Cadmium-doped crystals that contain selenium and their computed change in volume per atom and maximum gap near the Fermi level

These are my r2SCAN+D3(BJ)-ATM results from the unnamed code for 6 cadmium-doped crystals that contain selenium, listing the change in volume per atom and maximum gap near the Fermi level of each.

\begin{tabular}{lrrrr}
\hline
crystal & crystal structure & defect & change in volume (\%) & max. gap near the Fermi level (eV) \\
\hline
CuAgHgSiSe4 & I-4 & Cd-doped, cell of 32 atoms & -0.1 & 0.277 \\
AlCuSe2 & I-42d & Cd-doped, cell of 40 atoms & 2.6 & 1.360 \\
GaAgSe2 & I-42d & Cd-doped, cell of 40 atoms & 0.9 & 0.852 \\
ZnCu2SiSe4 & Pmn2\_1 & Cd-doped, cell of 32 atoms & 1.5 & 0.940 \\
Al4Se3S & P3m1 & Cd-doped, cell of 32 atoms & 0.6 & 1.214 \\
InSe & R3m & Cd-doped, cell of 28 atoms & -0.8 & 0.625 \\
\hline
\end{tabular}

Of all the entries, Cd-doped AlCuSe2 comes out with the largest change in volume per atom (2.6 %), while the smallest change in volume per atom belongs to Cd-doped InSe (-0.8 %). I see a tendency for a larger change in volume per atom to come with a larger maximum gap near the Fermi level, with a few entries that don't follow it. It doesn't hold for every pair. For Cd-doped CuAgHgSiSe4 I get a change in volume per atom of -0.1 % and a maximum gap near the Fermi level of 0.277 eV, for Cd-doped InSe a change in volume per atom of -0.8 % and a maximum gap near the Fermi level of 0.625 eV, so Cd-doped CuAgHgSiSe4 has the larger change in volume per atom but its maximum gap near the Fermi level is smaller.